### Computed ionisation energy, minimum direct gap, surface energy and electron affinity for films with (100) faces

The ionisation energy, minimum direct gap, surface energy and electron affinity shown here for 10 films with (100) faces come from PBE calculations run in VASP.

<table>
<tr><th>crystal</th><th>crystal structure</th><th>film</th><th>ionisation energy (eV)</th><th>minimum direct gap (eV)</th><th>surface energy (J/m²)</th><th>electron affinity (eV)</th></tr>
<tr><td>Tl2CdSnTe4(100)</td><td>I-42m</td><td>4.3 Å</td><td>5.159</td><td>0.9</td><td>0.144</td><td>4.510</td></tr>
<tr><td>AlIn2As3(100)</td><td>I-4m2</td><td>4.3 Å</td><td>5.173</td><td>1.5</td><td>0.424</td><td>3.625</td></tr>
<tr><td>MgZn2SeS2(100)</td><td>I-4m2</td><td>6.0 Å</td><td>5.745</td><td>2.2</td><td>0.451</td><td>3.585</td></tr>
<tr><td>Al3Ga2InSb6(100)</td><td>C2</td><td>13.3 Å</td><td>4.686</td><td>0.7</td><td>0.514</td><td>3.966</td></tr>
<tr><td>AlGaO3(100)</td><td>C2/m</td><td>10.4 Å</td><td>6.877</td><td>2.6</td><td>0.603</td><td>4.322</td></tr>
<tr><td>Ga5As2P3(100)</td><td>I-4m2</td><td>5.9 Å</td><td>5.168</td><td>0.8</td><td>0.707</td><td>4.813</td></tr>
<tr><td>MgZnO2(100)</td><td>C2/m</td><td>6.4 Å</td><td>5.189</td><td>2.2</td><td>0.737</td><td>3.118</td></tr>
<tr><td>Sr2TiSnO6(100)</td><td>P4/mbm</td><td>5.7 Å</td><td>5.545</td><td>2.6</td><td>0.791</td><td>3.011</td></tr>
<tr><td>HfO2(100)</td><td>C2/m</td><td>12.6 Å</td><td>5.648</td><td>3.7</td><td>1.580</td><td>2.159</td></tr>
<tr><td>Lu2Si3N4O3(100)</td><td>P-42_1m</td><td>3.8 Å</td><td>5.249</td><td>2.5</td><td>1.656</td><td>2.845</td></tr>
</table>

At 3.7 eV, the minimum direct gap of HfO2(100) is the largest minimum direct gap here. The smallest minimum direct gap is that of Al3Ga2InSb6(100), at 0.7 eV. In most cases, the crystals with a higher ionisation energy also show a larger minimum direct gap. Compare MgZn2SeS2(100) with Sr2TiSnO6(100). Although the ionisation energy of MgZn2SeS2(100) is higher (5.745 eV against 5.545 eV), its minimum direct gap is smaller, at 2.2 eV against 2.6 eV. The mean minimum direct gap is 2.7 eV across the 5 crystals that contain oxygen, compared with 1.2 eV across the others.